### Computed minimum direct gap, electron affinity and ionisation energy of films that contain arsenic

We ran HISS calculations in the unnamed plane-wave code on 6 films that contain arsenic, and the table shows the resulting minimum direct gap, electron affinity and ionisation energy. These calculations start from structures that had already been relaxed with HSE06.

| crystal | crystal structure | film | minimum direct gap (eV) | electron affinity (eV) | ionisation energy (eV) |
|---|---|---|---|---|---|
| Ag3AsS4(100) | Pmn2_1 | 15.5 Å | 2.69 | 4.1 | 6.8 |
| In4AsP3(11-20) | P3m1 | 8.4 Å | 2.38 | 3.6 | 6.0 |
| ZnInAsSe(11-20) | R3m | 12.5 Å | 2.05 | 3.9 | 5.9 |
| SrMg2As2(11-20) | P-3m1 | 13.2 Å | 2.21 | 2.6 | 4.8 |
| Sr2ZnAsP(110) | Cmc2_1 | 4.1 Å | 1.82 | 1.9 | 3.6 |
| Ba2ZnAsN(010) | P2_1/m | 6.2 Å | 0.95 | 2.5 | 3.4 |

On the whole, the minimum direct gap follows the ionisation energy: where the ionisation energy is higher, the minimum direct gap tends to be larger too. The tendency does not hold for ZnInAsSe(11-20) and SrMg2As2(11-20). Although the ionisation energy of ZnInAsSe(11-20) is higher (5.9 eV against 4.8 eV), its minimum direct gap is smaller than that of SrMg2As2(11-20) (2.05 eV against 2.21 eV).